The minimum direct gaps of crystals that contain sulfur

For 10 crystals that contain sulfur, the table shows the minimum direct gaps. These were obtained from PBE+SOC calculations in VASP 6.6.1. The crystal structures had been relaxed with PBEsol before these calculations. The column with the mean atomic mass is not a computed result. It is derived from the formula.

```
crystal,minimum direct gap (eV),mean atomic mass (u)
BaPb3Se2S2 (R-3m),0.5,122.62
SrPb3Se2S2 (R-3m),0.5,116.41
CaPb3Se2S2 (R-3m),0.4,110.47
Sn2PbSe2S (P-3m1),0.3,105.77
Cd2Sn2SeS3 (Cm),0.6,79.67
Sr4SeS3 (Pm-3m),2.3,65.70
Be4PbSe4S (Imm2),1.0,59.12
Mg2Sn2SeS3 (Cm),1.0,57.65
ZnS (wurtzite),2.3,48.72
MgBe4Se4S (Imm2),2.5,40.83
```

The table shows an inverse link. A higher mean atomic mass mostly comes with a smaller minimum direct gap. BaPb3Se2S2 and Sn2PbSe2S go against this tendency. The mean atomic mass of BaPb3Se2S2 is higher, 122.62 u against 105.77 u. Yet its minimum direct gap is larger, 0.5 eV against 0.3 eV.

Among the crystals, 5 contain lead. Their mean minimum direct gap is 0.5 eV, against 1.7 eV for the rest. At the top of the range in minimum direct gap stands MgBe4Se4S, with 2.5 eV. At the bottom stands Sn2PbSe2S, with 0.3 eV.